**Crystals with the cubic Laves structure that contain platinum and their calculated Poisson's ratio, density, lattice parameter a and longitudinal speed of sound**

We collect here the Poisson's ratio, density, lattice parameter a and longitudinal speed of sound of 9 crystals with the cubic Laves structure that contain platinum. Each value was computed with PET-OMAD-S using UPET.

| crystal | Poisson's ratio | density (g/cm³) | a (Å) | longitudinal speed of sound (km/s) |
|---|---|---|---|---|
| InPt2 | 0.40 | 15.88 | 7.50 | 3.65 |
| ScPt2 | 0.30 | 14.14 | 7.42 | 4.65 |
| CdPt2 | 0.38 | 16.22 | 7.44 | 3.89 |
| Cu2Pt | 0.36 | 14.37 | 6.68 | 4.46 |
| LaPt2 | 0.33 | 14.94 | 7.78 | 3.83 |
| NaPt2 | 0.27 | 13.13 | 7.48 | 4.25 |
| BaPt2 | 0.33 | 14.16 | 7.91 | 3.49 |
| MgPt2 | 0.31 | 13.59 | 7.40 | 4.48 |
| LiPt2 | 0.28 | 13.32 | 7.34 | 4.46 |

The data show a tendency for the density and the Poisson's ratio to move together. A crystal with a higher density mostly has a higher Poisson's ratio. A counterexample is found in ScPt2 and MgPt2. With 14.14 g/cm³ against 13.59 g/cm³, ScPt2 has the higher density. With 0.30 against 0.31, its Poisson's ratio is still lower than that of MgPt2.